# Calculated values of band gaps for crystals that contain strontium

The band gaps shown in the table for 19 crystals that contain strontium are not measured but computed, using PBE as implemented in GPAW. Before these calculations, the crystal structures had been relaxed with a different method, namely PBEsol. While the other values are calculated, the mean atomic mass simply follows from the chemical formula of each crystal. The band gaps from PBE should be read with the usual caution, since they tend to be smaller than measured ones.

| crystal | structure | mean atomic mass (u) | band gap (eV) |
|---|---|---|---|
| SrHfCd4Sb4 | P2/m | 120.28 | 0.000 |
| SrPt2As2 | P4/nmm | 125.52 | 0.000 |
| SrCa6Ge | P4/mmm | 50.09 | 0.000 |
| BaSrHgAs2 | P3m1 | 115.08 | 0.000 |
| SrGe2PbO6 | P4/mmm | 53.61 | 0.000 |
| Sr2NbSnO6 | I4/m | 48.29 | 0.000 |
| SrLiAl2InP4 | P-42m | 43.03 | 0.963 |
| Sr2Mg3As2O2 | I4/mmm | 47.78 | 1.280 |
| Sr2PbO4 | Pbam | 63.78 | 1.568 |
| BaSrTi2O6 | P4mm | 41.67 | 1.877 |
| Ba2SrTi4PbO12 | I4/mmm | 47.65 | 1.905 |
| SrCaTi2O6 | P4/mmm | 31.94 | 1.937 |
| SrSnO3 | Pnma | 50.87 | 2.056 |
| SrSe | rock salt | 83.30 | 2.147 |
| Sr2ZrPbO6 | I4/m | 56.97 | 2.412 |
| BaSrHfTiO6 | F-43m | 54.73 | 2.554 |
| Sr2ZrPbO6 | Fm-3m | 56.97 | 2.791 |
| Sr2ZrHfO6 | P4/m | 54.09 | 3.517 |
| CsSrF3 | R-3c | 55.50 | 6.613 |

Grouping the table in two, the 3 crystals that contain zirconium reach a mean band gap of 2.907 eV, and the other crystals one of 1.431 eV. No clear trend emerges when the mean atomic mass is set against the band gap for the crystals listed here.